Results for crystals of space group Pmn2_1 that contain tin: formation energy, mean nearest-neighbour distance and density

For 18 crystals of space group Pmn2_1 that contain tin, we calculated formation energy, mean nearest-neighbour distance and density with MACE-MPA-0 as implemented in MACE, and the results are collected below. Unlike the other columns, the mean atomic mass needs no calculation, since the formula fixes it.

| crystal | formation energy (eV/atom) | mean nearest-neighbour distance (Å) | mean atomic mass (u) | density (g/cm³) |
|---|---|---|---|---|
| HfSnO4 | −2.756 | 2.0901 | 60.20 | 7.9 |
| Sc2SnPbO6 | −2.527 | 2.1356 | 51.18 | 6.6 |
| TiSnO4 | −2.477 | 2.0003 | 38.43 | 5.5 |
| SnSiO4 | −2.162 | 1.8767 | 35.13 | 5.7 |
| MgCdSn2O6 | −1.858 | 2.1020 | 47.01 | 6.5 |
| GeSnO4 | −1.761 | 1.9631 | 42.56 | 6.3 |
| Cu2ZnSnS4 | −0.458 | 2.3371 | 54.93 | 4.5 |
| NiPdSn2 | −0.334 | 2.6401 | 100.63 | 9.0 |
| NiCuPdSn | −0.228 | 2.6696 | 86.84 | 9.9 |
| AgAuPdSn | −0.212 | 2.9047 | 132.49 | 12.0 |
| CuAgPdSn | −0.167 | 2.7816 | 99.14 | 9.9 |
| NiCu2Sn | −0.063 | 2.5920 | 76.12 | 9.1 |
| NiCuAuSn | −0.062 | 2.6851 | 109.48 | 11.8 |
| ZrSiSnC | −0.005 | 2.1900 | 62.51 | 6.2 |
| NiCuAgSn | 0.006 | 2.6759 | 87.20 | 9.4 |
| SiGe2Sn | 0.061 | 2.4667 | 73.01 | 4.8 |
| CoAgSn2 | 0.094 | 2.6378 | 101.06 | 8.4 |
| Si2SnC | 0.355 | 2.0825 | 46.72 | 4.2 |

As a rule, crystals with a larger mean nearest-neighbour distance here also have a higher density, though not every pair follows it. Look at Cu2ZnSnS4 and GeSnO4 to see that the rule is not strict: Cu2ZnSnS4 has a larger mean nearest-neighbour distance (2.3371 Å against 1.9631 Å), but a lower density (4.5 g/cm³ against 6.3 g/cm³). Although HfSnO4 and Si2SnC share nearly the same mean nearest-neighbour distance, 2.0901 Å and 2.0825 Å, their densities of 7.9 g/cm³ and 4.2 g/cm³ are clearly different. If we split the table, the 4 crystals that contain palladium average 10.2 g/cm³ in density, the remaining ones 6.9 g/cm³. At one end of the density range we find AgAuPdSn with 12.0 g/cm³, and at the other end Si2SnC with 4.2 g/cm³.